Given below: surface energy, ionisation energy and minimum direct gap of 10 films that contain barium. All values were calculated with PBEsol, using the unnamed code.

| crystal | crystal structure | film | surface energy (J/m²) | ionisation energy (eV) | minimum direct gap (eV) |
|---|---|---|---|---|---|
| BaZnF4(010) | Cmc2_1 | 14.6 Å | 0.294 | 7.266 | 4.69 |
| Ba3Sc2O6(101) | I4/mmm | 8.1 Å | 0.741 | 4.289 | 2.86 |
| Ba2YNbO6(110) | Fm-3m | 11.9 Å | 1.274 | 5.262 | 2.65 |
| Ba2LaTaO6(010) | C2/m | 12.1 Å | 1.062 | 4.991 | 2.57 |
| Ba2Sn3O8(110) | C2/m | 5.7 Å | 0.815 | 4.921 | 2.20 |
| ThBaTe4(110) | C2/m | 11.4 Å | 0.598 | 4.836 | 1.19 |
| BaSe(110) | rock salt | 6.9 Å | 0.716 | 3.552 | 1.06 |
| BaAgP(11-20) | P6_3/mmc | 8.9 Å | 0.835 | 3.309 | 0.63 |
| Ba2Ag2BiP(11-20) | P-6m2 | 9.4 Å | 0.652 | 3.616 | 0.54 |
| BaCd2As2(10-11) | P-3m1 | 13.9 Å | 0.712 | 4.337 | 0.41 |

The highest surface energy belongs to Ba2YNbO6(110), at 1.274 J/m². The lowest belongs to BaZnF4(010), at 0.294 J/m². Surface energy and minimum direct gap appear unrelated in these data. Of the crystals, 4 contain oxygen. Their mean surface energy is 0.973 J/m², against 0.634 J/m² for the others.